**The maximum atomic spin moments of crystals that contain copper**

The table below gives the maximum atomic spin moments of 16 crystals that contain copper, calculated with LDA in GPAW 26.7.0. The structures used had previously been relaxed with PBE. Unlike the other values, the mean atomic mass is fixed by the formula and was not calculated.

| crystal | structure | max. spin moment of an atom (μB) | mean atomic mass (u) |
|---|---|---|---|
| CoCu2SnTe4 | C2 | 1.544 | 101.89 |
| TiCoCuPt | P4mm | 0.000 | 91.36 |
| CeCu2Ge2 | I4/mmm | 0.543 | 82.49 |
| GaInCo2Cu2 | P-6m2 | 0.949 | 71.58 |
| MnCuSe2 | P3m1 | 3.803 | 69.11 |
| CeZnCuP2 | P3m1 | 0.720 | 66.20 |
| AlInCo2Cu2 | P-6m2 | 0.904 | 64.46 |
| CoCu | NiAs type | 1.537 | 61.24 |
| Co4Ni3Cu5 | Pmm2 | 1.681 | 60.80 |
| TiCu | CsCl type | 0.243 | 55.71 |
| Ti2Al2Ni2CuRu | P4mm | 0.000 | 53.96 |
| Al4CoCu2Rh | P4/mmm | 0.000 | 49.61 |
| Cr4InCuS8 | F-43m | 2.679 | 45.92 |
| Ti7Al4Cu3 | P4mm | 0.000 | 45.26 |
| Cr4AlCuS8 | F-43m | 2.679 | 39.64 |
| CuO2 | Fd-3m | 0.000 | 31.85 |

No clear pattern links the maximum atomic spin moment to the mean atomic mass in these data. A nearly identical maximum atomic spin moment need not mean a similar mean atomic mass, as CoCu2SnTe4 (1.544 μB, 101.89 u) and CoCu (1.537 μB, 61.24 u) show.